# Band gap and electron affinity for films with (110) faces that contain antimony

The table below lists the band gap and electron affinity of 10 films with (110) faces that contain antimony. All values were calculated with HSE06 in VASP. Before these calculations, the crystal structures had been relaxed with a different method, r2SCAN.

| crystal | crystal structure | film | band gap (eV) | electron affinity (eV) |
|---|---|---|---|---|
| ScNiSb(110) | half-Heusler | 10.7 Å | 0.31 | 3.65 |
| GaSb(110) | zinc blende | 11.0 Å | 1.13 | 3.75 |
| Hf2InPt2Sb(110) | I-42d | 4.5 Å | 0.30 | 3.83 |
| YPtSb(110) | half-Heusler | 9.2 Å | 0.22 | 3.50 |
| BeSnSb2(110) | I-42d | 10.7 Å | 0.45 | 4.43 |
| Al7Sb2As5(110) | – | 14 Å, Sb at the surface | 0.99 | 4.21 |
| In2SbAs(110) | I-42d | 13.4 Å | 1.09 | 3.95 |
| InSb(110) | zinc blende | 9.4 Å | 1.36 | 3.58 |
| AlSb(110) | zinc blende | 13.1 Å | 1.31 | 3.96 |
| ZnSnSb2(110) | I-42d | 4.4 Å | 1.04 | 4.14 |

The largest electron affinity belongs to BeSnSb2(110) (4.43 eV), and the smallest to YPtSb(110) (3.50 eV). In this table, the band gap and the electron affinity are not related in any clear way.